### Calculated density of states near the Fermi level and maximum atomic spin moment of point defects in crystals that contain rhodium

Listed below are the calculated density of states near the Fermi level and maximum atomic spin moment of 9 point defects in crystals that contain rhodium. All values come from PBEsol calculations carried out in Quantum ESPRESSO 7.5.

```
crystal,crystal structure,defect,DOS within 0.4 eV of the Fermi level (states/eV per atom),max. spin moment of an atom (μB)
Al4CoNiRh2,P4/mmm,"Al-on-Co antisite, cell of 32 atoms",0.45,0.324
RhIrO4,Cmmm,"V-doped, cell of 24 atoms",0.48,0.482
PtRhRu2,P3m1,25% Co,1.23,1.740
CoRh,R-3m,"Ni-doped, cell of 32 atoms",1.34,1.903
Co2Rh,P3m1,8.33% Ni,1.09,1.959
Rh,fcc,3.7% Fe,1.34,2.722
Al2RhRu,P4/mmm,12.5% Mn,0.34,2.840
FeRh,CsCl type,"Ir-doped, cell of 32 atoms",1.04,3.201
TiMnRh2,Heusler,"Mn-on-Rh antisite, cell of 32 atoms",0.54,3.638
```

Within this table, the density of states near the Fermi level and the maximum atomic spin moment appear to be unrelated.